Calculations with VASP 6.6.1 at the HSE06+D3(BJ) level supply the band gaps of the 9 crystals of space group R3m assembled in the table. Before these calculations, all structures were relaxed using PBE. The mean atomic mass requires no calculation, since it is fixed by the formula of each crystal.

| crystal | band gap (eV) | mean atomic mass (u) |
|---|---|---|
| RbK3SeO4 | 2.824 | 38.41 |
| Al2AsP | 2.118 | 39.96 |
| Zn4Te3Se | 1.554 | 90.41 |
| Al2In2AsP3 | 1.476 | 56.43 |
| AlInAsP | 1.387 | 61.92 |
| Ga2In2AsP3 | 0.841 | 67.12 |
| AlIn3As4 | 0.591 | 83.89 |
| GaInAs2 | 0.230 | 83.60 |
| GaInBiAs | 0.000 | 117.11 |

The band gap spans the range from 0.000 eV for GaInBiAs to 2.824 eV for RbK3SeO4. In most of these crystals a larger band gap is matched by a lower mean atomic mass, although this holds as a tendency rather than a rule. One departure from the trend concerns Zn4Te3Se and Ga2In2AsP3. Although the band gap of Zn4Te3Se is larger, at 1.554 eV compared with 0.841 eV, its mean atomic mass is higher, 90.41 u against 67.12 u. Averaged over the 6 crystals that contain indium, the band gap is 0.754 eV, while the other crystals average 2.165 eV.